### Net spin moments per atom of crystals that contain oxygen

The net spin moments per atom shown here for 12 crystals that contain oxygen were not measured but calculated, with PBE0 as implemented in VASP 6.6.1. Structural relaxation had been carried out separately, with r2SCAN, prior to these calculations. The mean atomic mass given in the table was not a result of the calculations but followed directly from the chemical formula.

| crystal | structure | mean atomic mass (u) | net moment per atom (μB) |
|---|---|---|---|
| ScFeAu2O4 | C2/m | 69.84 | 0.000 |
| Zr6HfMoO16 | I222 | 44.91 | 0.083 |
| Ta2CuO6 | P4_2/mnm | 57.94 | 0.111 |
| Ti2TaVO8 | Cm | 37.97 | 0.167 |
| ZrHf2MoO8 | P-42m | 56.01 | 0.167 |
| Sr2NiWO6 | Fm-3m | 51.38 | 0.200 |
| Ba2NiWO6 | Fm-3m | 61.32 | 0.200 |
| VCdO3 | Cmcm | 42.27 | 0.200 |
| NiCO3 | R-3c | 23.74 | 0.400 |
| Ta2FeO6 | P4_2/mnm | 57.08 | 0.444 |
| CuCrO2 | R-3m | 36.88 | 0.750 |
| CrAuO2 | R-3m | 70.24 | 0.750 |

A similar mean atomic mass did not imply a similar net spin moment per atom: ScFeAu2O4 and CrAuO2, with 69.84 u and 70.24 u, had a net spin moment per atom of 0.000 μB and 0.750 μB respectively. The values in the table gave no indication that the net spin moment per atom depended on the mean atomic mass in a systematic way.